We calculated the density, formation energy, minimum optical phonon frequency and maximum zone-centre phonon frequency without LO shift of 7 crystals that contain oxygen with MACE-MPA-0, using MACE. The values are collected below.

| crystal | density (g/cm³) | formation energy (eV/atom) | min. optical phonon at Γ (cm⁻¹) | max. phonon at Γ, no LO shift (cm⁻¹) |
|---|---|---|---|---|
| La2YScO6 (P-3m1) | 5.03 | −3.299 | −209.62 | 539 |
| Sr2NbGaO6 (P4/mmm) | 5.54 | −2.773 | −37.54 | 699 |
| LaSbSe2O (P4/nmm) | 5.95 | −1.764 | −51.81 | 440 |
| CaTi2PbO6 (Cmcm) | 6.04 | −2.851 | −169.51 | 767 |
| HfGe3O8 (Immm) | 6.93 | −2.200 | 83.16 | 822 |
| HfTiN2O (Cm) | 8.11 | −2.064 | 35.95 | 723 |
| ScTaGeO (P-6m2) | 9.09 | −1.365 | 41.67 | 424 |

ScTaGeO has the highest density, at 9.09 g/cm³. La2YScO6 has the lowest, at 5.03 g/cm³. There is a general tendency for the density to be higher in crystals where the minimum optical phonon frequency is higher. Compare Sr2NbGaO6 and CaTi2PbO6: the minimum optical phonon frequency of Sr2NbGaO6 is higher (−37.54 cm⁻¹ against −169.51 cm⁻¹), while its density of 5.54 g/cm³ is lower than the 6.04 g/cm³ of CaTi2PbO6. In this table, a negative phonon frequency marks an imaginary mode, so the structure as given is not stable.